# Crystals of space group P-3m1, densities of states near the Fermi level from calculation

For 8 crystals of space group P-3m1, the densities of states near the Fermi level given below were calculated with PBE+D2 using Quantum ESPRESSO. All structures are those obtained by prior relaxation with PBEsol. Mean atomic mass is fixed by the formula and needs no calculation.

```
crystal     DOS within 0.2 eV of the Fermi level (states/eV per atom)  mean atomic mass (u)
YAl2Ge2                                                         0.308                  57.6
CaMn2Se3                                                        0.223                  64.5
CaAl2Ge2                                                        0.116                  47.9
Al2GaInSe6                                                      0.364                  71.2
CaMn2Te3                                                        0.348                  88.8
CrMoC2                                                          0.449                  43.0
CaMn2S3                                                         0.304                  41.0
FeCo2                                                           0.975                  57.9
```

Mean atomic mass and density of states near the Fermi level are not clearly related in these crystals.